# Table of density of states near the Fermi level and maximum atomic spin moment: crystals of four elements

For 7 crystals of four elements, the density of states near the Fermi level and maximum atomic spin moment were calculated with SCAN, using VASP. The values are collected below. Before these calculations, the structures had been relaxed with LDA.

| crystal | structure | DOS within 0.2 eV of the Fermi level (states/eV per atom) | max. spin moment of an atom (μB) |
|---|---|---|---|
| La2AlFeO6 | P4/mmm | 0.17 | 0.86 |
| MnCdSb2S2 | Pm | 0.39 | 3.05 |
| CaRu2PbO6 | I-42m | 0.46 | 1.23 |
| Mn6ZnAuN2 | P4/mmm | 0.50 | 3.37 |
| Fe2CoNiB2 | Fmm2 | 0.54 | 2.24 |
| Mn6ZnAgN2 | P4/mmm | 0.56 | 3.40 |
| FeCoNi4Pt2 | Pmmm | 0.77 | 3.25 |

The maximum atomic spin moment and the density of states near the Fermi level tend to go together. A larger maximum atomic spin moment usually comes with a higher density of states near the Fermi level. MnCdSb2S2 and CaRu2PbO6 go the other way. Although the maximum atomic spin moment of MnCdSb2S2 is larger (3.05 μB versus 1.23 μB), its density of states near the Fermi level of 0.39 states/eV per atom is lower than the 0.46 states/eV per atom found for CaRu2PbO6.